We report the defect formation energy, maximum shift of a host atom and gap between filled and empty levels of 7 point defects in crystals that contain thallium, calculated at the PBEsol level with GPAW 26.7.0.

| crystal | crystal structure | defect | defect formation energy (eV) | max. shift of a host atom (Å) | gap between filled and empty levels (eV) |
|---|---|---|---|---|---|
| Al3Tl3SbAs2P3 | P31m | As-on-Tl antisite (next to 1 As and 3 P), cell of 36 atoms | 0.708 | 0.1 | 0.328 |
| InTlS2 | R-3m | Cu interstitial, cell of 29 atoms | 1.124 | 0.7 | 0.000 |
| TlMo3Te3 | P6_3/m | Te-on-Mo antisite, cell of 28 atoms | 1.955 | 0.5 | 0.130 |
| Ga2Tl2Te3Se | Fmm2 | Se vacancy, cell of 31 atoms | 2.160 | 0.3 | 0.158 |
| ZnTl2GeSe4 | I-42m | Zn vacancy, cell of 31 atoms | 2.530 | 0.4 | 0.000 |
| LaTlSe2 | R-3m | Se-on-Tl antisite, cell of 28 atoms | 3.105 | 0.0 | 0.265 |
| CsTlICl | P4mm | Cs vacancy, cell of 31 atoms | 3.554 | 0.2 | 0.000 |

The data show a tendency for gap between filled and empty levels to be smaller where maximum shift of a host atom is larger. This does not hold for the Te-on-Mo antisite in TlMo3Te3 and the Cs vacancy in CsTlICl: the Te-on-Mo antisite in TlMo3Te3 has the larger maximum shift of a host atom (0.5 Å against 0.2 Å), but its gap between filled and empty levels is larger (0.130 eV against 0.000 eV).

Only neutral defects are treated, and each energy refers to exchange of atoms with the pure elements.